The following table gives 11 crystals of space group C2/m that contain nitrogen together with their volume per atom and minimum optical phonon frequency, as obtained from PBEsol calculations run in the unnamed code.

```
crystal     volume per atom (Å³)  min. optical phonon at Γ (cm⁻¹)
Co2NF                       8.98                           -51.30
YAlN2                      12.10                          -107.87
Ca2TaN3                    12.61                           -50.50
Sc6InN7                    11.35                           122.56
Zr2HfN3                    11.67                           114.59
HfTi2NbN4                  10.16                           120.97
HfTi2Nb3N6                 10.29                            83.39
TaCo2N3                     8.73                           -71.09
Sc4Ga3N7                   10.45                            43.13
Hf2V2CN3                   10.20                           141.92
Sc4In3N7                   11.76                           115.17
```

At one end of the range is Hf2V2CN3, whose minimum optical phonon frequency is highest in the table at 141.92 cm⁻¹, and at the other end is YAlN2, whose minimum optical phonon frequency is lowest, at -107.87 cm⁻¹. In this table the volume per atom and the minimum optical phonon frequency show no clear relation to each other. Taking the mean minimum optical phonon frequency of the 4 crystals that contain hafnium gives 115.22 cm⁻¹, and the same mean for all the others gives 0.01 cm⁻¹. When reading the phonon table, keep in mind that negative frequencies are really imaginary ones, listed with a minus sign. Their presence tells us that the structure, as given here, is not stable.